Below are 16 crystals of space group Amm2 with their volume per atom and density, all computed with r2SCAN using VASP.

| crystal | volume per atom (Å³) | density (g/cm³) |
|---|---|---|
| TaW2N3 | 10.430 | 15.7 |
| ZrHf3O8 | 11.026 | 9.5 |
| SrTi2PbO6 | 12.264 | 6.6 |
| Ni3Pd2IrSi3 | 12.436 | 9.9 |
| NiPd3Pt2Si3 | 13.844 | 11.4 |
| Cu8SbAs3 | 14.553 | 8.1 |
| ZrTi2WSi8 | 14.746 | 5.6 |
| ZrTi2NbSi8 | 14.984 | 4.7 |
| AlB3As4 | 16.048 | 4.6 |
| WMoS3O | 16.318 | 6.6 |
| ZrTi9Ge6 | 16.420 | 6.1 |
| Al4Ag3 | 16.755 | 6.1 |
| AlAgS2 | 21.134 | 3.9 |
| ZnCdCu4Ge2Se8 | 22.459 | 5.6 |
| Si3Ge4Sn | 23.008 | 4.5 |
| AlIn3SbAs3 | 28.634 | 5.2 |

On the whole, the density is lower for crystals whose volume per atom is larger. Not every pair fits. Although the volume per atom of Al4Ag3 is larger than that of ZrTi2NbSi8 (16.755 Å³, 14.984 Å³), its density, 6.1 g/cm³, is higher than the 4.7 g/cm³ of ZrTi2NbSi8.

Although its atoms take up more room, Al4Ag3 is denser than ZrTi2NbSi8. The reason is the mean atomic mass, 61.65 u for Al4Ag3 against 42.05 u for ZrTi2NbSi8, since density is mean atomic mass over volume per atom. ZnCdCu4Ge2Se8 is another exception: its volume per atom is larger than that of AlB3As4 (22.459 Å³ against 16.048 Å³), yet its density, 5.6 g/cm³, is higher than the 4.6 g/cm³ of AlB3As4. The higher density of ZnCdCu4Ge2Se8 despite its larger volume per atom comes from its heavier atoms: 75.56 u on average, against 44.89 u for AlB3As4. Mean volume per atom: 20.643 Å³ for the 4 crystals that contain aluminium, 15.207 Å³ for the remaining ones.